The substitution energy and distance to the site's neighbours of copper-doped crystals that contain ruthenium

The following table contains the substitution energy and distance to the site's neighbours of 12 copper-doped crystals that contain ruthenium. None of the values are measured. They were obtained from calculations with PET-OMat-S in UPET 0.3.1.

| crystal | crystal structure | defect | substitution energy (eV) | mean distance to neighbours (Å) |
|---|---|---|---|---|
| NbAl2Ru | I-4m2 | Cu-doped, cell of 32 atoms | 0.87 | 2.80 |
| RuMo | WC type | Cu-doped, cell of 36 atoms | 0.59 | 2.76 |
| NbRu3 | P4/mmm | Cu-doped, −1.6% biaxial strain in the (001) plane, cell of 32 atoms | 0.11 | 2.73 |
| Ru | fcc | Cu-doped, cell of 27 atoms | 0.56 | 2.72 |
| IrRu5 | R32 | Cu-doped, cell of 24 atoms | 1.26 | 2.69 |
| RuSb2 | Pnnm | Cu-doped, cell of 24 atoms | 1.16 | 2.69 |
| RuSi | P2_13 | Cu-doped, cell of 64 atoms | 0.86 | 2.69 |
| Al2CoRu | Heusler | Cu-doped, cell of 32 atoms | 0.56 | 2.57 |
| LaRuSi | P4/nmm | Cu-doped, cell of 24 atoms | 1.36 | 2.49 |
| Co2NiRuSi8 | P4/mmm | Cu-doped, cell of 24 atoms | 1.31 | 2.42 |
| CoNi2RuSi8 | Cmmm | Cu-doped, cell of 24 atoms | 1.34 | 2.41 |
| RuReB4 | P-6m2 | Cu-doped, cell of 24 atoms | 2.48 | 2.23 |

Crystals with a larger distance to the site's neighbours tend to have a lower substitution energy, although the relation is not strict. The comparison of Cu-doped NbAl2Ru with Cu-doped Al2CoRu runs against this pattern. Although Cu-doped NbAl2Ru has a larger distance to the site's neighbours (2.80 Å versus 2.57 Å), its substitution energy of 0.87 eV is higher than that of Cu-doped Al2CoRu (0.56 eV).